Computed shear modulus, effective electron mass and transverse speed of sound for a set of crystals of four elements

The following data cover 17 crystals of four elements. For each crystal they give the shear modulus, effective electron mass and transverse speed of sound, calculated with PBEsol in the unnamed code.

```
crystal      structure  shear modulus (GPa)  electron mass (mₑ)  transverse speed of sound (km/s)
Cs4GeSnCl12       R-3m                  6.1               0.606                             1.318
CsRbPb2Br6      Pmn2_1                  7.3               0.612                             1.185
NaLiGa2Se4      C222_1                  8.5               0.245                             1.469
In4I2BrCl           Cm                  9.0               0.184                             1.298
Li2HgSiSe4        Ama2                 13.5               0.127                             1.670
LiIn2CuTe4         I-4                 14.9               0.083                             1.651
LiBiPCl         Pmn2_1                 18.8               0.137                             1.916
Zn3HgTe3S         Pmm2                 22.2               0.056                             1.888
Ga3As2PO12          C2                 22.6               0.486                             2.385
ZrHfTi2O8           Pm                 23.4               1.648                             2.505
Cd2Ge2AsP3          C2                 34.9               0.051                             2.667
GaIn2AsP2           Cc                 35.5               0.039                             2.674
Al5SbAs2P2        Imm2                 38.7               0.351                             3.381
ZrSiN2O             Cc                 47.6               2.192                             3.667
Ti4Pd3PtGe4      P-43m                 57.2               1.008                             2.659
Ba2TiPbO6       P4/mmm                 86.0               0.296                             3.412
Hf2GeSnO8         Immm                100.1               0.333                             3.531
```

Crystals with a higher transverse speed of sound tend to have a higher shear modulus. The trend does not hold for GaIn2AsP2 relative to Ti4Pd3PtGe4. The transverse speed of sound is higher for GaIn2AsP2 (2.674 km/s) than for Ti4Pd3PtGe4 (2.659 km/s). The shear modulus of GaIn2AsP2 (35.5 GPa) is nonetheless lower than that of Ti4Pd3PtGe4 (57.2 GPa). With 3.381 km/s and 3.412 km/s, the transverse speeds of sound of Al5SbAs2P2 and Ba2TiPbO6 are close. Their shear moduli of 38.7 GPa and 86.0 GPa are not. The mean shear modulus is 55.9 GPa over the 5 crystals that contain oxygen. Over all other crystals it is 22.2 GPa. Of the crystals listed, Hf2GeSnO8 has the highest shear modulus, at 100.1 GPa. The lowest shear modulus belongs to Cs4GeSnCl12, at 6.1 GPa.